Computed band gaps for crystals that contain oxygen

The band gaps below are computed values. We got them with revPBE in GPAW, for 12 crystals that contain oxygen. The geometries here were relaxed with PBE first. These calculations used them as they were. The mean atomic mass is here for reference. It's fixed by the formula, not computed.

```
crystal     structure  mean atomic mass (u)  band gap (eV)
Hf3NbO8        P4/mmm                    63          0.000
TiMnPb2O6      P4/mmm                    61          0.000
Cd2SnO4          Imma                    58          0.306
WSiGeO6            P2                    42          0.685
NaNbO2       P6_3/mmc                    37          1.465
AlGaIn2O6          Cm                    42          1.505
NaNbO3         P4/mbm                    33          1.679
SiGeO4         P2_1/c                    27          2.693
ScInO3            R3c                    42          2.787
Ba2SrZr3O9       Amm2                    52          3.248
ZrSiO4       I4_1/amd                    31          4.608
SiO2           P3_221                    20          5.921
```

Average the band gap over the 4 crystals that contain silicon. You get 3.477 eV. Over the rest, 1.374 eV. Put the mean atomic mass next to the band gap. Mostly, when one goes up, the other goes down. But look at Ba2SrZr3O9 and NaNbO2. Ba2SrZr3O9 has the higher mean atomic mass, 52 u against 37 u. Yet its band gap is larger: 3.248 eV against 1.465 eV.

One thing about revPBE: its band gaps are usually smaller than the measured ones.